**Minimum direct gaps of crystals of four elements**

In this experiment 10 crystals of four elements were calculated with DD-r2SCANH in VASP 6.6.1, and their minimum direct gaps are set out below. The crystal structures had been relaxed beforehand with HSE06. Only the mean atomic mass is not a computed value. It is given by the formula of each crystal.

```
crystal      structure  minimum direct gap (eV)  mean atomic mass (u)
SrAu2SiS4         I222                     3.06                 79.74
MgCd2HgSe4       I-42m                     1.90                 95.70
GaBiSO6           P312                     4.48                 45.20
BaCaSn2O6       P4/mmm                     4.17                 51.08
Ba2ScTaO6        Fm-3m                     5.34                 59.66
GaBiTeO6          P312                     4.51                 55.81
TaNb3Ga4O16         C2                     5.55                 41.44
Nb2Co2SiGe       P-4m2                     1.76                 67.40
GaBiSeO6          P312                     3.66                 50.41
Ca2ScTaO6        Fm-3m                     5.53                 40.21
```

No crystal in the table exceeds TaNb3Ga4O16 in minimum direct gap (5.55 eV), and none falls below Nb2Co2SiGe (1.76 eV). On the whole, the minimum direct gap is smaller where the mean atomic mass is higher. A departure from this is found for Ba2ScTaO6 and GaBiSeO6. Although the mean atomic mass of Ba2ScTaO6 is higher (59.66 u versus 50.41 u), its minimum direct gap is larger (5.34 eV versus 3.66 eV). Dividing the table by whether the crystals contain oxygen gives a mean minimum direct gap of 4.75 eV for the 7 that do and 2.24 eV for those that do not.